Change in volume per atom and distance to the site's neighbours in point defects in crystals that contain silver from calculations

I calculated the change in volume per atom and distance to the site's neighbours of 16 point defects in crystals that contain silver with MACE-MPA-0. The program used was MACE. The results are collected in the table.

```
crystal,crystal structure,defect,change in volume (%),mean distance to neighbours (Å)
Ga4Ag4TeSeS6,P1,25% Mg,2.24,2.488
AgPd2Sn,P4/mmm,"Cd-doped, cell of 32 atoms",1.03,2.916
AgBr,wurtzite,"Cl-doped, cell of 48 atoms",-0.50,2.644
CuAgHgGeTe4,I-4,"Cd-doped, cell of 40 atoms",-0.05,2.909
AlAg4,R-3m,3.57% In,0.91,2.956
CsAgF3,I4/mcm,16.7% Cl,14.24,2.427
Ag3Sb,Pmm2,8.33% Mg,0.58,3.054
TiAl4Ag2Mo,P4/mmm,"W-doped, cell of 32 atoms",0.33,2.688
CdAg,CsCl type,6.25% Li,-0.28,2.909
AgI,zinc blende,"Na-doped, cell of 32 atoms",1.39,3.065
AgBiAsI,R3m,25% S,-0.81,3.013
Cu3Ag,C2/m,3.7% Pd,0.76,2.702
InAg3,C2/m,25% Pb,2.99,3.186
ZnCuAgSnSe4,I-4,"Hf-doped, cell of 32 atoms",-0.44,2.549
Al4Co2AgRu,R-3m,"Ni-doped, cell of 32 atoms",0.33,2.766
Ag,fcc,6.25% Au,-0.09,2.942
```

I could not find a clear trend between the change in volume per atom and the distance to the site's neighbours in this table. Among these crystals, the change in volume per atom is largest for CsAgF3 with 16.7% Cl, with 14.24 %. It is smallest for AgBiAsI with 25% S, with −0.81 %.